### Density, maximum zone-centre phonon frequency without LO shift and lattice parameter a of crystals of the CsCl type

Here you find 8 crystals of the CsCl type, each with its density, maximum zone-centre phonon frequency without LO shift and lattice parameter a. These numbers come from AM05 calculations run in Quantum ESPRESSO.

```
crystal  density (g/cm³)  max. phonon at Γ, no LO shift (cm⁻¹)  a (Å)
InRh              11.151                                 180.9   3.19
MgTl               7.984                                 153.0   3.62
MgRh               7.161                                 288.2   3.09
LaMg               4.490                                 204.5   3.92
CsI                4.389                                  46.7   4.62
CsBr               4.338                                  56.0   4.33
CsCl               3.904                                  74.9   4.15
YMg                3.499                                 229.1   3.77
```

The maximum zone-centre phonon frequency without LO shift and the lattice parameter a tend to move in opposite directions: where the maximum zone-centre phonon frequency without LO shift is higher, the lattice parameter a is usually smaller. An exception: LaMg has a maximum zone-centre phonon frequency without LO shift of 204.5 cm⁻¹ and MgTl one of 153.0 cm⁻¹, so the maximum zone-centre phonon frequency without LO shift of LaMg is higher. Even so, the lattice parameter a of LaMg (3.92 Å) is larger than that of MgTl (3.62 Å).